## Crystals of space group P4/mmm: net spin moments per atom

In VASP, with rSCAN, the net spin moments per atom were calculated for 15 crystals of space group P4/mmm, and the table reports the results. All calculations start from structures previously relaxed with PBEsol. The column of mean atomic mass needs no calculation, since it follows from the formula.

```
crystal	net moment per atom (μB)	mean atomic mass (u)
Sr2TiMnO6	0.3	37.40
Mn6AlSnC2	1.6	49.93
Ti3Co	0.2	50.63
Mn6GaSnC2	1.6	54.21
Fe3Co	2.4	56.62
FeNi	1.7	57.27
Mn6InSnC2	1.7	58.72
YVAs2	0.0	72.42
HfRuN2	0.1	76.89
NiAg	0.2	83.28
TiTaCo2	0.0	86.67
MnFePd6	1.2	93.66
CoPd3	0.8	94.55
Fe5Ni2Pt3	1.7	98.19
LiFePt2	1.0	113.24
```

The 3 crystals that contain titanium have a mean net spin moment per atom of 0.2 μB, the others one of 1.2 μB. In this table, the net spin moment per atom and the mean atomic mass show no clear relation.